## Crystals that contain potassium compared by mean nearest-neighbour distance, refractive index, birefringence and static permittivity

The following table collects calculated mean nearest-neighbour distance, refractive index, birefringence and static permittivity for 7 crystals that contain potassium. We obtain them with r2SCAN in the unnamed code.

| crystal | structure | mean nearest-neighbour distance (Å) | long-wavelength refractive index | birefringence, extraordinary less ordinary index | static relative permittivity |
|---|---|---|---|---|---|
| KNaNb2O6 | R3m | 2.04 | 2.2 | -0.09 | 52 |
| KNbO3 | R-3 | 2.06 | 1.9 | -0.32 | 12 |
| K2MgH4 | I4/mmm | 2.23 | 1.7 | -0.02 | 7 |
| KBr | rock salt | 3.30 | 1.6 | 0.00 | 5 |
| K4BrCl3 | Pm-3m | 3.19 | 1.5 | 0.00 | 5 |
| KSrCO3F | P-6m2 | 1.83 | 1.5 | -0.11 | 11 |
| K2HF | P4/mmm | 2.72 | 1.5 | -0.01 | 6 |

Of all entries, KBr has the largest mean nearest-neighbour distance, at 3.30 Å, and KSrCO3F the smallest mean nearest-neighbour distance, at 1.83 Å. As a rule, the mean nearest-neighbour distance is larger where the birefringence is higher. KNaNb2O6 runs against this tendency: its birefringence is higher than that of KNbO3 (-0.09 against -0.32), yet its mean nearest-neighbour distance is smaller (2.04 Å against 2.06 Å).